This table gives volume per atom, lattice thermal conductivity at 300 K and minimum optical phonon frequency for 10 crystals of space group P3m1 that contain phosphorus. The values are not measured. They were calculated with r2SCAN, using the unnamed plane-wave code.

```
crystal      volume per atom (Å³)  lattice thermal conductivity at 300 K (W/(m K))  min. optical phonon at Γ (cm⁻¹)
Al2In4As5P                   26.1                                             18.7                             31.7
Ga2In4As3P3                  25.2                                             17.3                             32.7
AlIn5As3P3                   26.1                                             23.6                             32.9
In3SbAsP                     29.7                                             12.7                             35.5
AlGaIn4P6                    23.9                                             31.9                             38.1
AlGa5As2P4                   21.4                                             27.6                             45.0
Ga3SbAsP                     23.9                                             22.6                             50.3
Al3SbAsP                     24.1                                             35.1                             60.3
AlGaSbP                      24.5                                             32.4                             71.7
B3SbAsP                      14.4                                            156.6                            110.2
```

B3SbAsP has the highest lattice thermal conductivity at 300 K, 156.6 W/(m K). In3SbAsP has the lowest, 12.7 W/(m K). The table shows a tendency for the lattice thermal conductivity at 300 K to increase with the minimum optical phonon frequency. Some crystals do not fit this tendency.

The tendency does not hold for In3SbAsP and Al2In4As5P. For In3SbAsP, the minimum optical phonon frequency is 35.5 cm⁻¹ and the lattice thermal conductivity at 300 K is 12.7 W/(m K). For Al2In4As5P, they are 31.7 cm⁻¹ and 18.7 W/(m K). So In3SbAsP has the higher minimum optical phonon frequency but the lower lattice thermal conductivity at 300 K. Consider the series B3SbAsP 156.6 W/(m K), Al3SbAsP 35.1 W/(m K), Ga3SbAsP 22.6 W/(m K), In3SbAsP 12.7 W/(m K). One element is replaced by the next one down the same group, and each time the lattice thermal conductivity at 300 K decreases.